# Bulk modulus, elastic constant C44, shear modulus and elastic constant C33 for a set of crystals that contain barium

Calculations with SevenNet-0 in SevenNet gave the bulk modulus, elastic constant C44, shear modulus and elastic constant C33 of the 8 crystals that contain barium in this table.

| crystal | structure | bulk modulus (GPa) | C44 (GPa) | shear modulus (GPa) | C33 (GPa) |
|---|---|---|---|---|---|
| KBaI2Br | P4/mmm | 24 | 1 | 5 | 38 |
| BaGa5 | P6/mmm | 39 | 1 | 4 | 53 |
| BaCuO3 | P6_3/mmc | 79 | 6 | 20 | 133 |
| BaZrO2F2 | R3m | 114 | 55 | 26 | 180 |
| Ba2NbSnO6 | P4/mmm | 116 | 65 | 72 | 228 |
| Ba2ZrTaO6 | P4/mmm | 155 | 63 | 76 | 283 |
| BaHfSnPbO6 | P4/mmm | 153 | 72 | 82 | 284 |
| Ba2ZrHfO6 | P4/mmm | 157 | 86 | 93 | 295 |

Crystals with a higher shear modulus mostly have a higher elastic constant C33. KBaI2Br breaks this tendency: its shear modulus is higher than that of BaGa5 (5 GPa against 4 GPa), yet its elastic constant C33 is lower (38 GPa against 53 GPa). The elastic constant C33 ranges from 38 GPa for KBaI2Br to 295 GPa for Ba2ZrHfO6. The mean elastic constant C33 is 253 GPa among the 3 crystals that contain zirconium and 147 GPa among the rest.